Data memo: lattice parameter c and density of crystals of space group P-42_1c

Calculations with PBEsol in GPAW 26.7.0 gave the lattice parameter c and density shown below for 12 crystals of space group P-42_1c.

```
crystal   c (Å)  density (g/cm³)
Pd4Se     5.640           10.882
Bi2O3     5.548            9.240
In4Te     6.149            7.139
In4Se     6.254            7.019
Ga4Te     5.510            6.430
Sb2O3     5.382            6.165
Sc4Te     6.721            4.279
Na3AsSe4  7.305            3.941
Na3PSe4   7.273            3.641
Na4SnS4   6.932            2.672
Na3AsS4   7.057            2.636
Na3PS4    7.015            2.275
```

As a rule, the density is lower for the crystals whose lattice parameter c is larger. Pd4Se departs from the tendency relative to Sb2O3: a larger lattice parameter c (5.640 Å against 5.382 Å) with a higher density (10.882 g/cm³ against 6.165 g/cm³). Averaged over the 5 crystals that contain sodium, the density is 3.033 g/cm³. Over the remaining crystals it is 7.308 g/cm³. The density is highest for Pd4Se, at 10.882 g/cm³, and lowest for Na3PS4, at 2.275 g/cm³.